Calculated with PBEsol+D3(BJ) in VASP: band gaps of 15 crystals that contain calcium. Geometries were taken from r2SCAN relaxations done before these calculations. The formula alone gives the mean atomic mass. It is not an output of the calculations.

```
crystal,structure,band gap (eV),mean atomic mass (u)
Ca2SiO4,I4/mmm,4.24,25
CaMgO2,Pmmn,4.19,24
CaSb2O6,P-31m,2.92,42
CaLaAlO4,I4mm,2.90,39
CaMgCdO3,C2/m,1.66,37
SrCa2As2,P-3m1,1.49,64
BaCaSn2O6,P4/mmm,1.24,51
CaMg2ZnCd2O6,Cm,1.23,40
CaZn3O4,Amm2,1.16,38
CaCd2P2,P-3m1,0.77,65
CaBe2As2,P-3m1,0.58,42
Ca3Ag3SbAs2,P-62m,0.00,79
Ca2In,Pnma,0.00,65
Ca2Pb,Pnma,0.00,96
Ca2Cu,Pnma,0.00,48
```

Of the crystals listed, 8 contain oxygen. For them the band gap averages 2.44 eV. The remaining crystals average 0.41 eV. Sorting by mean atomic mass brings out an inverse trend. A higher mean atomic mass generally means a smaller band gap. Against the trend, CaSb2O6 has a higher mean atomic mass than CaZn3O4, 42 u against 38 u, and a band gap that is larger, 2.92 eV against 1.16 eV. Likewise, SrCa2As2 does not follow the rule when set against CaBe2As2. Its mean atomic mass is higher (64 u against 42 u), but its band gap is larger (1.49 eV against 0.58 eV).